Listed below are 7 crystals of space group Pnma that contain copper. Their mean nearest-neighbour distance and lattice parameter b were calculated in VASP with PBE.

\begin{tabular}{lrr}
\hline
crystal & mean nearest-neighbour distance (Å) & b (Å) \\
\hline
CuBiS2 & 2.39 & 3.956 \\
CuAgS & 2.33 & 4.025 \\
CuSbS2 & 2.35 & 3.834 \\
CuSbSe2 & 2.48 & 4.046 \\
CuAsS & 2.30 & 3.830 \\
YCu & 2.76 & 4.498 \\
MgCuP & 2.47 & 3.852 \\
\hline
\end{tabular}

Mean nearest-neighbour distance and lattice parameter b tend to rise together in this table. For MgCuP the mean nearest-neighbour distance is larger than for CuAgS (2.47 Å, 2.33 Å), but the lattice parameter b is smaller (3.852 Å, 4.025 Å). Mean nearest-neighbour distance is largest for YCu (2.76 Å) and smallest for CuAsS (2.30 Å).